Calculated transverse speed of sound, elastic constant C44 and elastic constant C12 of crystals that contain magnesium

I calculated the transverse speed of sound, elastic constant C44 and elastic constant C12 of 10 crystals that contain magnesium with PBEsol, running GPAW 26.7.0, and set out the values in the table below.

```
crystal	transverse speed of sound (km/s)	C44 (GPa)	C12 (GPa)
MgZn2SeS2 (I-4m2)	2.6	34.89	33.67
LiMgSb (P6_3mc)	2.2	15.22	35.95
Mg3Bi2 (P-3m1)	1.6	14.15	36.23
MgHgPb2As4 (I-4)	1.6	24.64	41.48
MgSe (zinc blende)	2.1	22.22	42.46
Mg2AlCuSe4 (I-42m)	2.2	24.78	50.43
Mg2InCuS4 (I-42m)	2.5	29.87	59.78
LiMg2Pt (Heusler)	2.4	57.50	62.70
Mg3ZnO4 (Pm-3m)	5.0	127.12	105.82
SrMgTi2O6 (Fm-3m)	4.9	95.50	106.79
```

Looking down the table, I see that the crystals with a higher elastic constant C44 mostly show a higher transverse speed of sound too. I note an exception in MgHgPb2As4 and LiMgSb. Although MgHgPb2As4 has a higher elastic constant C44 (24.64 GPa) than LiMgSb (15.22 GPa), its transverse speed of sound of 1.6 km/s is lower than the 2.2 km/s found for LiMgSb.